The following table contains calculated values of Young's modulus and elastic constant C13 for 11 crystals of space group P-3m1. The calculations were carried out in VASP with PBEsol.

```
crystal    Young's modulus (GPa)  C13 (GPa)
KTlI2                         15      12.04
CrAgS2                        47      79.58
Cd3Te2Se                      65      47.64
Pb3Te2S                       71      38.21
Ti2O3                         93      20.61
NiPdBi2                       93      89.21
Ge3Se2S                      122      45.74
Ce2TiO6                      217     161.33
LuScAl2O6                    254     152.18
ScInN2                       308     100.16
HfMoN2                       508     193.12
```

In general, the Young's modulus tends to be higher where the elastic constant C13 is higher. This is a tendency, not a strict rule. Not all crystals follow the trend, as CrAgS2 and Ti2O3 show. The elastic constant C13 is higher for CrAgS2 (79.58 GPa versus 20.61 GPa), but the Young's modulus of CrAgS2, 47 GPa, is lower than that of Ti2O3, 93 GPa.

A further exception is found for Ce2TiO6 and ScInN2. The higher elastic constant C13 is held by Ce2TiO6 (161.33 GPa against 100.16 GPa), yet its Young's modulus is lower: 217 GPa compared with 308 GPa for ScInN2. The highest Young's modulus in the table is found for HfMoN2 (508 GPa), and the lowest Young's modulus for KTlI2 (15 GPa).